We ran HSE06 calculations in the unnamed code for 15 films that contain germanium. The table shows the resulting mean nearest-neighbour distance and surface energy.

\begin{tabular}{lrrrr}
\hline
crystal & crystal structure & film & mean nearest-neighbour distance (Å) & surface energy (J/m²) \\
\hline
GeSn4Te5(100) & I4 & 19.7 Å & 2.9078 & 0.19 \\
MgAg2GeTe4(100) & I-42m & 9.5 Å & 2.6307 & 0.53 \\
Ga2GeTe(110) & I-42d & 8.4 Å & 2.5143 & 0.55 \\
Zn2GeSnAs4(100) & I-4 & 14.4 Å & 2.4564 & 0.87 \\
CuGe2As3(010) & Cc & 17.8 Å & 2.3715 & 0.68 \\
Ag2GeTeS2(010) & Imm2 & 5.9 Å & 2.3557 & 0.20 \\
IrGeP(010) & Pmn2\_1 & 10.8 Å & 2.3192 & 2.37 \\
Cu2GeSe2S(100) & Cmc2\_1 & 17.3 Å & 2.3011 & 0.13 \\
K2Ge2Pb2O7(10-10) & P-3 & 15.0 Å & 1.9625 & 0.60 \\
CdGeN2(010) & Pna2\_1 & 10.3 Å & 1.9154 & 1.56 \\
Ca2Ge3O8(110) & C2/m & 10.3 Å & 1.8698 & 0.89 \\
MgGeO3(10-11) & R-3 & 16.4 Å & 1.8661 & 1.69 \\
SrCoGe2O6(001) & C2/c & 5.3 Å & 1.8209 & 0.99 \\
GeO2(10-11) & P3\_121 & 13.8 Å & 1.7081 & 1.51 \\
GeN2(001) & Pa-3 & 4.7 Å & 1.6046 & 1.75 \\
\hline
\end{tabular}

Where the surface energy is higher, the mean nearest-neighbour distance is usually smaller. Compare IrGeP(010) (surface energy 2.37 J/m², mean nearest-neighbour distance 2.3192 Å) with SrCoGe2O6(001) (surface energy 0.99 J/m², mean nearest-neighbour distance 1.8209 Å). Here the crystal with the higher surface energy has the larger mean nearest-neighbour distance. Of all entries, IrGeP(010) has the highest surface energy, 2.37 J/m². Cu2GeSe2S(100) has the lowest one, 0.13 J/m². 4 crystals in the table contain tellurium. Their mean surface energy is 0.37 J/m², compared with 1.19 J/m² for the remaining ones.